This table covers 8 crystals of space group R-3. The columns give volume per atom, band gap and formation energy, calculated with r2SCAN using VASP.

```
crystal      volume per atom (Å³)  band gap (eV)  formation energy (eV/atom)
La4ZrSi2O12                 11.83            4.4                     -3.5241
ZrMnO3                      12.24            2.9                     -3.0079
MnSiO3                       9.46            3.6                     -2.5433
TaSn2BiO6                   14.74            2.2                     -1.8435
ZrV6N7                       9.27            0.0                     -1.2773
TlMo6S8                     19.54            0.0                     -0.7790
Li2MoGeS6                   17.80            0.0                     -0.5537
NbAl10W                     15.51            0.0                     -0.2304
```

The formation energy and the band gap tend to move in opposite directions. One exception involves MnSiO3 and ZrMnO3. Of the two, MnSiO3 has the higher formation energy, -2.5433 eV/atom to -3.0079 eV/atom. Its band gap, at 3.6 eV, is larger than the 2.9 eV of ZrMnO3. The mean band gap is 3.3 eV among the 4 crystals that contain oxygen. It is 0.0 eV among the others. These results do not tell us whether every crystal here can be made. Some of them exist only on paper.